Here we collect calculated lattice parameter a and density of states near the Fermi level for 6 crystals of space group P-62m that contain nitrogen. The calculations used PBE and were run in CP2K.

```
crystal  a (Å)  DOS within 0.2 eV of the Fermi level (states/eV per atom)
TaN       5.20                                                        0.1
Ta2NbN3   5.21                                                        0.1
Ta2VN3    5.11                                                        0.2
Ta2CrN3   5.09                                                        0.3
Ta2WN3    5.18                                                        0.5
Re3S3N2   6.63                                                        0.7
```

Of all the crystals listed, Re3S3N2 has the largest lattice parameter a, at 6.63 Å. The smallest value belongs to Ta2CrN3, at 5.09 Å. For this set of crystals, the density of states near the Fermi level does not follow the lattice parameter a in any obvious way. Although the lattice parameter a of TaN (5.20 Å) is close to that of Ta2WN3 (5.18 Å), their densities of states near the Fermi level differ clearly, at 0.1 states/eV per atom and 0.5 states/eV per atom.